The table gives density of states near the Fermi level and substitution energy of 7 point defects in crystals that contain carbon. These are calculated values, obtained with PBEsol in VASP.

```
crystal    crystal structure                      defect  DOS within 0.4 eV of the Fermi level (states/eV per atom)  substitution energy (eV)
Hf3Al2WC2               P3m1   P-doped, cell of 32 atoms                                                      0.342                       1.0
TiTa2C3               I4/mmm  Nb-doped, cell of 30 atoms                                                      0.307                       0.8
VSi3C4                  P3m1   B-doped, cell of 32 atoms                                                      0.274                       1.3
SiGe2C                  P3m1  Mg-doped, cell of 36 atoms                                                      0.190                       0.7
Si5Ge5SnC                 Pm  Al-doped, cell of 24 atoms                                                      0.118                      -1.0
ZrHfAl4C5                R3m   N-doped, cell of 33 atoms                                                      0.108                      -3.5
Ga2CO                   P3m1   P-doped, cell of 36 atoms                                                      0.101                      -1.3
```

Sorting by density of states near the Fermi level roughly sorts by substitution energy too. A higher density of states near the Fermi level mostly means a higher substitution energy. The trend fails for P-doped Hf3Al2WC2 and B-doped VSi3C4. Of the two, P-doped Hf3Al2WC2 has the higher density of states near the Fermi level, at 0.342 states/eV per atom against 0.274 states/eV per atom. Yet its substitution energy of 1.0 eV is lower than the 1.3 eV of B-doped VSi3C4. P-doped Hf3Al2WC2 has the highest density of states near the Fermi level in the table, at 0.342 states/eV per atom. P-doped Ga2CO has the lowest, at 0.101 states/eV per atom. Each defect is neutral. Its energy counts atoms as exchanged with the pure elements.